The following maximum zone-centre phonon frequency without LO shift and basal-plane lattice thermal conductivity at 300 K values were obtained from unnamed-code calculations with r2SCAN. The set comprised 16 crystals that contain arsenic.

| crystal | max. phonon at Γ, no LO shift (cm⁻¹) | basal-plane lattice thermal conductivity at 300 K (W/(m K)) |
|---|---|---|
| Hg2GeSnAs4 (I-4) | 248.7 | 1 |
| In2SbAs (I-42d) | 211.5 | 13 |
| CuGeAsSe (R3m) | 287.3 | 15 |
| CuGeAsS (R3m) | 378.8 | 15 |
| Ga4In3As7 (R3m) | 271.6 | 18 |
| ZnGeAs2 (I-42d) | 271.6 | 19 |
| AlIn4As5 (R3m) | 358.9 | 20 |
| Ga3In2As5 (I-4m2) | 266.3 | 20 |
| AlGa2In2As5 (I-4m2) | 366.5 | 23 |
| Ga6Sb2AsP3 (P3m1) | 365.7 | 24 |
| Ga4SbAsP2 (I-42m) | 337.8 | 31 |
| Al3Ga2InAs6 (P3m1) | 381.1 | 31 |
| Ga7As6P (R3m) | 367.0 | 36 |
| Al2Ga4As3P3 (P3m1) | 444.0 | 47 |
| GaB2As3 (P3m1) | 668.1 | 80 |
| B5SbAsP3 (R3m) | 793.9 | 206 |

A higher basal-plane lattice thermal conductivity at 300 K mostly went together with a higher maximum zone-centre phonon frequency without LO shift. The trend did not hold for Ga4SbAsP2 compared with CuGeAsS. Although Ga4SbAsP2 had the higher basal-plane lattice thermal conductivity at 300 K (31 W/(m K) versus 15 W/(m K)), its maximum zone-centre phonon frequency without LO shift (337.8 cm⁻¹) was lower than that of CuGeAsS (378.8 cm⁻¹). The tendency also failed for Ga3In2As5 compared with CuGeAsSe. The basal-plane lattice thermal conductivity at 300 K was higher for Ga3In2As5, at 20 W/(m K) against 15 W/(m K) for CuGeAsSe, and yet the maximum zone-centre phonon frequency without LO shift of Ga3In2As5, at 266.3 cm⁻¹, was lower than the 287.3 cm⁻¹ of CuGeAsSe. Of the entries, 5 contain phosphorus. Their mean basal-plane lattice thermal conductivity at 300 K was 69 W/(m K), against 23 W/(m K) for the others. The upper end of the basal-plane lattice thermal conductivity at 300 K range was 206 W/(m K), for B5SbAsP3. The lower end was 1 W/(m K), for Hg2GeSnAs4.

Whether each of these crystals could be synthesised was outside what the calculations showed. Some had been proposed only on paper.